This table gives the formation energies of 13 crystals of three elements. The values are results of calculations with r2SCAN in GPAW 26.7.0. One column differs in kind. The mean atomic mass follows from the formula and is not a calculated result.

| crystal | structure | mean atomic mass (u) | formation energy (eV/atom) |
|---|---|---|---|
| Ta6NiGe2 | P-62m | 143.29 | −0.324 |
| Nb5MoN6 | P-6m2 | 53.71 | −1.184 |
| Ti3Ta5C4 | P3m1 | 91.37 | −0.624 |
| Mg3SiS | Imma | 26.61 | −0.556 |
| Pd3Rh5Mo | Imm2 | 103.31 | −0.072 |
| In4SbAs3 | Cm | 100.73 | −0.347 |
| Ge3SnS4 | C2/m | 58.10 | −0.226 |
| Ga2InSb3 | Imm2 | 103.26 | −0.235 |
| ZrTi2N3 | C2/m | 38.16 | −1.886 |
| ZrNbO4 | P2_12_12 | 41.35 | −3.179 |
| CdSiO3 | Cm | 37.70 | −1.953 |
| Ir7Si2Ge2 | P3m1 | 140.63 | −0.143 |
| Ta4BC | P4/mcc | 124.44 | −0.393 |

The formation energy and the mean atomic mass tend to rise together. Where the formation energy is higher, the mean atomic mass is mostly higher too. Not every pair follows this. Ge3SnS4 has a formation energy of −0.226 eV/atom, and Ta4BC one of −0.393 eV/atom. The mean atomic mass of Ge3SnS4 is lower, however, at 58.10 u compared with 124.44 u.

On average, the formation energy is −0.231 eV/atom for the 3 crystals that contain germanium, and −1.043 eV/atom for the rest. The formation energy spans a range from −3.179 eV/atom for ZrNbO4 to −0.072 eV/atom for Pd3Rh5Mo.